Densities of states near the Fermi level of crystals that contain ruthenium: calculated values

The table lists the densities of states near the Fermi level of 8 crystals that contain ruthenium, calculated with PW91 in FLEUR MaX-R8.1. All calculations used structures previously relaxed with r2SCAN. The mean atomic mass in the table was obtained directly from the formula and not from the calculations.

| crystal | structure | DOS within 0.2 eV of the Fermi level (states/eV per atom) | mean atomic mass (u) |
|---|---|---|---|
| Ru2W | I4/mmm | 1.238 | 128.66 |
| TaNbRu6 | P4/mmm | 1.163 | 110.03 |
| RhRu2 | C2/c | 0.893 | 101.68 |
| Ru2Mo | I4/mmm | 1.287 | 99.36 |
| Ru3Mo2 | P-3m1 | 1.008 | 99.02 |
| RuMo | P-3m1 | 1.049 | 98.51 |
| NbRu2 | I4/mmm | 0.827 | 98.35 |
| Nb3RuCN2 | I4mm | 0.577 | 59.97 |

Among these crystals, the density of states near the Fermi level was highest for Ru2Mo, with 1.287 states/eV per atom, and lowest for Nb3RuCN2, with 0.577 states/eV per atom. The data showed a general tendency for the mean atomic mass to be higher where the density of states near the Fermi level was higher. One deviation concerned Ru2Mo and TaNbRu6. Although Ru2Mo had the higher density of states near the Fermi level, with 1.287 states/eV per atom against 1.163 states/eV per atom, its mean atomic mass (99.36 u) was lower than that of TaNbRu6 (110.03 u). For the 3 crystals that contain niobium, the mean density of states near the Fermi level came to 0.856 states/eV per atom. For the remaining crystals it came to 1.095 states/eV per atom.